We ran PBEsol calculations in VASP for 9 crystals of the ReO3 type. The table shows the resulting mean nearest-neighbour distance, band gap, elastic constant C44 and elastic constant C12. With PBEsol, calculated band gaps usually fall below measured ones.

| crystal | mean nearest-neighbour distance (Å) | band gap (eV) | C44 (GPa) | C12 (GPa) |
|---|---|---|---|---|
| YH3 | 2.108 | 2.26 | 3.5 | 4 |
| BiF3 | 2.258 | 2.96 | 6.4 | 13 |
| YBr3 | 2.755 | 3.02 | 6.7 | 6 |
| YCl3 | 2.609 | 3.90 | 7.2 | 6 |
| YF3 | 2.165 | 7.32 | 9.6 | 12 |
| ScF3 | 2.013 | 6.21 | 17.9 | 19 |
| AlF3 | 1.804 | 7.56 | 54.0 | 39 |
| ReO3 | 1.884 | 0.00 | 68.1 | 59 |
| TcO3 | 1.860 | 0.00 | 70.9 | 59 |

Crystals with a higher elastic constant C44 tend to have a higher elastic constant C12 as well. Take YCl3 and BiF3. The elastic constant C44 of YCl3 is higher (7.2 GPa vs. 6.4 GPa), but its elastic constant C12 is lower (6 GPa vs. 13 GPa). This goes against the trend. The elastic constant C44 spans from 3.5 GPa for YH3 to 70.9 GPa for TcO3.